## Maximum zone-centre phonon frequency without LO shift, Young's modulus and bulk modulus of crystals of space group R3m: calculated values

Listed below are 13 crystals of space group R3m with their maximum zone-centre phonon frequency without LO shift, Young's modulus and bulk modulus, calculated in UPET 0.3.1 at the PET-OMat-S level.

```
crystal,"max. phonon at Γ, no LO shift (cm⁻¹)",Young's modulus (GPa),bulk modulus (GPa)
NiAgAsI,187.41,36.9,56
Li2MgGe2Pb,283.84,51.8,37
Li2MgSiGe2,342.72,59.2,45
Al5Sb4P,410.36,74.3,53
Ga5As4P,342.94,98.6,63
Si3Ge3SnC,543.22,115.0,78
TiNbAl3Ni3,324.42,127.8,139
GaBAsN,884.92,224.6,129
Ta2CoNiSi2,346.02,238.2,195
Al5B2N7,1116.80,260.7,214
Sc4Al2InN7,669.55,300.3,198
HfWCN,691.02,390.7,293
Si6GeC7,907.36,411.6,202
```

The maximum zone-centre phonon frequency without LO shift is highest for Al5B2N7, at 1116.80 cm⁻¹, and lowest for NiAgAsI, at 187.41 cm⁻¹. The Young's modulus and the maximum zone-centre phonon frequency without LO shift tend to rise together: where the Young's modulus is higher, the maximum zone-centre phonon frequency without LO shift is mostly higher as well. The tendency does not hold for TiNbAl3Ni3 compared with Al5Sb4P. Although the Young's modulus of TiNbAl3Ni3 is higher, at 127.8 GPa against 74.3 GPa, its maximum zone-centre phonon frequency without LO shift of 324.42 cm⁻¹ is lower than the 410.36 cm⁻¹ of Al5Sb4P. Averaged over the 4 crystals that contain nitrogen, the maximum zone-centre phonon frequency without LO shift is 840.57 cm⁻¹. For the remaining crystals it is 409.81 cm⁻¹.